VASP calculations at the PBE level supplied the volume per atom and density of the 16 crystals that contain sodium collected here. One column stands apart: the mean atomic mass follows from the composition, not from the calculations.

```json
[
  {"crystal": "NaB6 (R-3m)", "mean atomic mass (u)": 13, "volume per atom (Å³)": 7.52, "density (g/cm³)": 2.8},
  {"crystal": "NaB3 (Cu3Au type)", "mean atomic mass (u)": 14, "volume per atom (Å³)": 8.98, "density (g/cm³)": 2.6},
  {"crystal": "NaF (Cm)", "mean atomic mass (u)": 21, "volume per atom (Å³)": 14.08, "density (g/cm³)": 2.5},
  {"crystal": "Na3H2 (R-3m)", "mean atomic mass (u)": 14, "volume per atom (Å³)": 18.04, "density (g/cm³)": 1.3},
  {"crystal": "NaP2 (I4/mmm)", "mean atomic mass (u)": 28, "volume per atom (Å³)": 19.48, "density (g/cm³)": 2.4},
  {"crystal": "Na4AlO (P4/mcc)", "mean atomic mass (u)": 22, "volume per atom (Å³)": 20.94, "density (g/cm³)": 1.8},
  {"crystal": "Na3Rh (P4/mmm)", "mean atomic mass (u)": 43, "volume per atom (Å³)": 22.42, "density (g/cm³)": 3.2},
  {"crystal": "Na2B5 (P4/mmm)", "mean atomic mass (u)": 14, "volume per atom (Å³)": 22.75, "density (g/cm³)": 1.0},
  {"crystal": "Na2Hf (cubic Laves)", "mean atomic mass (u)": 75, "volume per atom (Å³)": 25.47, "density (g/cm³)": 4.9},
  {"crystal": "Na2Hf2Cd (P-6m2)", "mean atomic mass (u)": 103, "volume per atom (Å³)": 26.59, "density (g/cm³)": 6.4},
  {"crystal": "Na4AlPS4 (F-43m)", "mean atomic mass (u)": 28, "volume per atom (Å³)": 28.19, "density (g/cm³)": 1.6},
  {"crystal": "NaRu (zinc blende)", "mean atomic mass (u)": 62, "volume per atom (Å³)": 28.90, "density (g/cm³)": 3.6},
  {"crystal": "Na7Ta (P4/mmm)", "mean atomic mass (u)": 43, "volume per atom (Å³)": 30.23, "density (g/cm³)": 2.3},
  {"crystal": "Na3AuBi (Pm-3m)", "mean atomic mass (u)": 95, "volume per atom (Å³)": 32.74, "density (g/cm³)": 4.8},
  {"crystal": "Na4Au (Im-3m)", "mean atomic mass (u)": 58, "volume per atom (Å³)": 33.74, "density (g/cm³)": 2.8},
  {"crystal": "NaCa2 (cubic Laves)", "mean atomic mass (u)": 34, "volume per atom (Å³)": 46.22, "density (g/cm³)": 1.2}
]
```

As a rule, though not without exceptions, the density is higher where the mean atomic mass is higher. NaCa2 and NaB6 do not fit the pattern. The mean atomic mass of NaCa2, 34 u, is higher than that of NaB6, 13 u, but its density is lower: 1.2 g/cm³ versus 2.8 g/cm³.

Although its atoms are heavier, NaCa2 is less dense than NaB6. Its volume per atom of 46.22 Å³, against 7.52 Å³ for NaB6, accounts for this fully, since density is mean atomic mass over volume per atom. Na4AlPS4 and NaB3 break the pattern as well. At 28 u, Na4AlPS4 has the higher mean atomic mass of the two, compared with 14 u for NaB3, and its density is nevertheless lower, at 1.6 g/cm³ against 2.6 g/cm³. Density is mean atomic mass over volume per atom. For Na4AlPS4 the volume term wins: its atoms take up 28.19 Å³ each against 8.98 Å³ for NaB3, which more than offsets their greater mass and makes it the less dense of the two. Compared with measurements, PBE usually gives slightly larger volumes and hence slightly lower densities.